# Films with (100) faces that contain nitrogen compared by ionisation energy, electron affinity and band gap

The values in the following table, the ionisation energy, electron affinity and band gap of 7 films with (100) faces that contain nitrogen, were obtained from HSE06@PBE calculations in GPAW. All structures had been relaxed with PBEsol before the properties were calculated with a different method.

\begin{tabular}{lrrrrr}
\hline
crystal & crystal structure & film & ionisation energy (eV) & electron affinity (eV) & band gap (eV) \\
\hline
Si2CN4(100) & Aea2 & 5.5 Å & 7.306 & 2.32 & 4.985 \\
LiSiNO(100) & Pca2\_1 & 5.2 Å & 6.778 & 1.97 & 4.808 \\
GaAlN2(100) & Pmn2\_1 & 6.3 Å & 6.767 & 3.16 & 3.602 \\
AlB2N3(100) & I-4m2 & 8.1 Å & 6.385 & 3.59 & 2.794 \\
GaInN2(100) & Pmn2\_1 & 6.7 Å & 6.277 & 4.36 & 1.915 \\
Sr2CN2Cl2(100) & C2/m & 14.3 Å & 5.418 & 0.98 & 4.434 \\
NaLiAsPN4(100) & I-4 & 12.4 Å & 5.320 & 3.07 & 2.255 \\
\hline
\end{tabular}

Of the crystals in the table, GaInN2(100) has the largest electron affinity, at 4.36 eV, while Sr2CN2Cl2(100) has the smallest, at 0.98 eV. Crystals with a larger band gap tend to have a smaller electron affinity. Not every pair fits, however. Compared with Sr2CN2Cl2(100), Si2CN4(100) has the larger band gap, 4.985 eV against 4.434 eV, and still its electron affinity of 2.32 eV is larger than the 0.98 eV of Sr2CN2Cl2(100).